### Survey of lattice parameter a and density in crystals of space group P2 that contain oxygen

For this screening we calculated the lattice parameter a and density of 9 crystals of space group P2 that contain oxygen using SevenNet-0 as implemented in SevenNet 0.13.0, and the results are collected in the table.

| crystal | a (Å) | density (g/cm³) |
|---|---|---|
| SnSiO4 | 5.232 | 3.5 |
| Zr2HfSi3O12 | 5.958 | 3.6 |
| WSiGeO6 | 5.475 | 3.8 |
| SiGe2Sn3O12 | 5.210 | 3.9 |
| ZrHfTiSiO8 | 5.410 | 5.3 |
| HfTi3O8 | 4.676 | 5.7 |
| LuScNb2O8 | 4.946 | 5.9 |
| MgCuW2O8 | 4.724 | 7.1 |
| HfSn3O8 | 4.845 | 7.4 |

Crystals with a larger lattice parameter a mostly have a lower density, though the trend is not strict. An exception to this trend shows up with WSiGeO6 and SnSiO4. Although WSiGeO6 has the larger lattice parameter a of the two (5.475 Å against 5.232 Å), its density is higher, at 3.8 g/cm³ against 3.5 g/cm³.